Here we have 7 point defects in crystals that contain manganese. For each one the table gives the maximum atomic spin moment, gap between filled and empty levels and maximum shift of a host atom. These are calculated values, from PBE runs in the unnamed code.

| crystal | crystal structure | defect | max. spin moment of an atom (μB) | gap between filled and empty levels (eV) | max. shift of a host atom (Å) |
|---|---|---|---|---|---|
| Na4Li2MnCl8 | I4/mmm | Na-on-Li antisite, cell of 30 atoms | 4.382 | 2.399 | 0.1 |
| K2MnPI | Ima2 | K interstitial, cell of 31 atoms | 3.957 | 0.182 | 2.6 |
| MnSnO3 | R-3 | Mn vacancy, cell of 39 atoms | 4.024 | 0.000 | 0.2 |
| Li2Mn3CdO8 | R-3m | Li vacancy, cell of 27 atoms | 2.460 | 0.000 | 1.4 |
| MnS | Cmc2_1 | S vacancy, cell of 31 atoms | 3.997 | 1.097 | 0.4 |
| Rb2MnS2 | Ibam | Mn vacancy, cell of 29 atoms | 3.952 | 0.000 | 0.7 |
| V2MnFeO7 | C2 | O vacancy (site 4 of 4), cell of 32 atoms | 3.867 | 0.000 | 0.6 |

A rough rule holds in this set. A larger maximum shift of a host atom tends to come with a smaller maximum atomic spin moment. Treat it as a tendency only. The trend does not hold for every pair. Compare the K interstitial in K2MnPI with the O vacancy in V2MnFeO7. The maximum shift of a host atom of the K interstitial in K2MnPI is 2.6 Å, that of the O vacancy in V2MnFeO7 is 0.6 Å. But the maximum atomic spin moment of the K interstitial in K2MnPI is larger, at 3.957 μB against 3.867 μB.